# The maximum shift of a host atom, outward shift of the neighbours and maximum gap near the Fermi level of point defects in crystals that contain germanium

Listed here are 9 point defects in crystals that contain germanium with their maximum shift of a host atom, outward shift of the neighbours and maximum gap near the Fermi level, all calculated with r2SCAN+rVV10 using VASP 6.6.1.

```
crystal,crystal structure,defect,max. shift of a host atom (Å),mean outward shift of neighbours (Å),max. gap near the Fermi level (eV)
Ge7SnSe7S,Pm,"Se vacancy (site 4 of 7), cell of 31 atoms",0.9,0.131,0.8
GeSe,Pnma,"Se vacancy, cell of 31 atoms",0.5,-0.452,0.7
GeBi2Te4,R3m,"Ge-on-Bi antisite (site 2 of 2), cell of 28 atoms",0.3,-0.097,0.6
ScGe2SbTe5,P3m1,"Sb-on-Sc antisite, cell of 36 atoms",0.3,0.097,0.6
GeBiSb3Te7,P3m1,"Sb vacancy (site 3 of 3), cell of 35 atoms",0.2,0.003,0.5
Si2GeSn,P-4m2,"Si-on-Sn antisite, cell of 32 atoms",0.2,-0.180,0.4
ScGeBi3Te7,P3m1,"Te vacancy (site 4 of 7), cell of 35 atoms",0.3,-0.242,0.4
Ge2Sb2Te5,P-3m1,"Sb-on-Ge antisite, cell of 36 atoms",0.1,0.081,0.2
GeSb2Te4,R3m,"Sb-on-Ge antisite, cell of 28 atoms",0.2,0.089,0.2
```

Where the maximum shift of a host atom is larger, the maximum gap near the Fermi level is generally larger too. The tendency does not hold for the Te vacancy in ScGeBi3Te7 and the Sb vacancy in GeBiSb3Te7. Here the crystal with the larger maximum shift of a host atom, the Te vacancy in ScGeBi3Te7 (0.3 Å against 0.2 Å), has the smaller maximum gap near the Fermi level (0.4 eV against 0.5 eV). Of the crystals listed, 6 contain tellurium. Their mean maximum gap near the Fermi level is 0.4 eV, compared with 0.6 eV for the others.